### Crystals of the CsCl type: density and lattice parameter a

Each row gives one of 13 crystals of the CsCl type. The columns hold the density and lattice parameter a, as calculated with rSCAN in GPAW.

```
crystal  density (g/cm³)  a (Å)
NiO                7.154   2.59
MnSi               6.442   2.78
AlNi               6.056   2.86
AlCu               5.784   2.96
VMo                8.540   3.06
GaPd              10.076   3.07
LiAg               6.092   3.15
ZrCu               7.475   3.25
TiTa              10.942   3.26
CdAg               9.799   3.34
YZn                5.675   3.56
YAu               10.283   3.59
CsBr               4.386   4.32
```

The density is highest for TiTa, with 10.942 g/cm³. It is lowest for CsBr, with 4.386 g/cm³. Knowing the density of a crystal in this table says little about its lattice parameter a.